We calculated the surface energy, ionisation energy and electron affinity of 17 films with (010) faces that contain oxygen with PBE. The runs were done in VASP 6.6.1. The table below collects the results.

| crystal | crystal structure | film | surface energy (J/m²) | ionisation energy (eV) | electron affinity (eV) |
|---|---|---|---|---|---|
| La2S2O(010) | Pnma | 4.1 Å | 0.52 | 5.24 | 2.50 |
| Sc2TiSiO7(010) | Cm | 8.8 Å | 1.15 | 6.37 | 2.57 |
| ScTaO4(010) | C2/c | 5.4 Å | 0.95 | 6.40 | 2.76 |
| LaTaO4(010) | Cmc2_1 | 22.5 Å | 0.67 | 6.09 | 2.78 |
| YTaPb2O6(010) | Amm2 | 12.4 Å | 0.55 | 5.73 | 3.20 |
| Mg2CdO3(010) | Immm | 4.5 Å | 0.62 | 5.07 | 3.41 |
| MgWO4(010) | P2/c | 17.3 Å | 0.47 | 6.95 | 3.54 |
| HfTiO4(010) | P2_1/m | 5.5 Å | 0.91 | 7.30 | 3.71 |
| NbAlO4(010) | Cmmm | 6.6 Å | 0.22 | 7.06 | 4.18 |
| Sc2TaNbO8(010) | Cmmm | 3.5 Å | 0.86 | 6.38 | 4.25 |
| AlInCu2O4(010) | C2/m | 7.7 Å | 0.77 | 4.64 | 4.42 |
| MgZn2O3(010) | Cmc2_1 | 17.0 Å | 0.89 | 6.22 | 4.62 |
| Li2CrO3(010) | Cc | 8.4 Å | 0.82 | 4.92 | 4.77 |
| BiSbO4(010) | Cmmm | 11.2 Å | 0.37 | 5.99 | 5.16 |
| TiO2(010) | Pbca | 13.9 Å | 0.83 | 7.74 | 5.48 |
| Au2O3(010) | Fdd2 | 6.5 Å | 1.07 | 6.56 | 6.43 |
| Ag2O3(010) | Fdd2 | 6.5 Å | 0.95 | 6.64 | 6.50 |

Ag2O3(010) has the largest electron affinity in the table, at 6.50 eV. La2S2O(010) has the smallest, at 2.50 eV. No systematic dependence of the electron affinity on the ionisation energy appears in these data.